Using VASP at the LDA level, we obtained the minimum direct gaps of 9 crystals that contain strontium, as listed below. Each structure had been relaxed with HSE06 before the present calculations. The mean atomic mass is not a calculated quantity but follows directly from the chemical formula.

```
crystal             mean atomic mass (u)  minimum direct gap (eV)
SrS3 (Aea2)                        45.95                      0.9
Sr2NbAlO6 (P4/mmm)                 39.11                      1.2
SrW2O6 (C2/m)                      61.25                      1.4
SrMg2As2 (P-3m1)                   57.21                      1.4
SrBi2O6 (P-31m)                    66.84                      1.7
SrAlGaSe4 (P4/nbm)                 71.46                      1.9
Sr5TeSe4 (I4/m)                    88.16                      2.3
SrNb6O16 (Amm2)                    39.18                      2.3
SrO2 (Cmcm)                        39.87                      2.8
```

Comparing the mean atomic mass with the minimum direct gap across the table reveals no clear trend. Similar mean atomic masses do not guarantee similar minimum direct gaps: Sr2NbAlO6 and SrNb6O16 have mean atomic masses of 39.11 u and 39.18 u but minimum direct gaps of 1.2 eV and 2.3 eV. Of all entries, SrO2 has the largest minimum direct gap (2.8 eV) and SrS3 the smallest (0.9 eV).